I ran AM05 calculations in SIESTA 5.4.2 for 8 crystals with the hcp structure, and the table collects the resulting lattice parameter c, volume per atom and density.

| crystal | c (Å) | volume per atom (Å³) | density (g/cm³) |
|---|---|---|---|
| Ta | 5.07 | 18.094 | 16.61 |
| Tl | 5.45 | 29.636 | 11.45 |
| Lu | 5.37 | 27.597 | 10.53 |
| Nb | 5.17 | 18.063 | 8.54 |
| La | 6.02 | 35.813 | 6.44 |
| Ti | 4.60 | 16.863 | 4.71 |
| Y | 5.63 | 31.623 | 4.67 |
| Be | 3.55 | 7.785 | 1.92 |

Ta has the highest density, at 16.61 g/cm³, while Be has the lowest, at 1.92 g/cm³. For these crystals, knowing the density does not help much in guessing the volume per atom. For reference, the density follows from two numbers: the mean atomic mass in u and the volume per atom in Å³. Divide the first by the second and multiply by 1.6605, and you have the density in g/cm³. Ti and Y have nearly the same density (4.71 g/cm³ and 4.67 g/cm³), but their volumes per atom differ clearly, at 16.863 Å³ and 31.623 Å³.